Calculations with MACE-MPA-0 in MACE 0.3.16 gave the minimum optical phonon frequency, mean nearest-neighbour distance and maximum zone-centre phonon frequency without LO shift shown here. The table contains 9 crystals of space group Pmmn that contain oxygen.

```
crystal   min. optical phonon at Γ (cm⁻¹)  mean nearest-neighbour distance (Å)  max. phonon at Γ, no LO shift (cm⁻¹)
InBO3                                56.5                                 1.50                                1481.5
ScBO3                               128.7                                 1.48                                1405.5
Nb2O5                                40.0                                 1.89                                 930.7
Sr2CaWO6                           -159.6                                 2.11                                 818.9
HfNbO4                             -137.4                                 2.05                                 669.1
MgHgO2                               48.3                                 2.12                                 546.9
MgCdO2                               88.4                                 2.17                                 482.7
CaZnO2                             -139.6                                 2.20                                 476.2
ZnCuO2                             -133.1                                 2.13                                 420.4
```

A larger mean nearest-neighbour distance tends to go with a lower maximum zone-centre phonon frequency without LO shift. The rule does not hold for every pair. Against the trend, the maximum zone-centre phonon frequency without LO shift of InBO3 is higher than that of ScBO3, at 1481.5 cm⁻¹ against 1405.5 cm⁻¹. This holds although the mean nearest-neighbour distance of InBO3 is larger, at 1.50 Å against 1.48 Å. The largest value of the mean nearest-neighbour distance is 2.20 Å, for CaZnO2. The smallest is 1.48 Å, for ScBO3. The phonon frequencies below follow the usual convention for imaginary modes. A negative value marks an imaginary frequency. It means the structure, in this form, is not stable.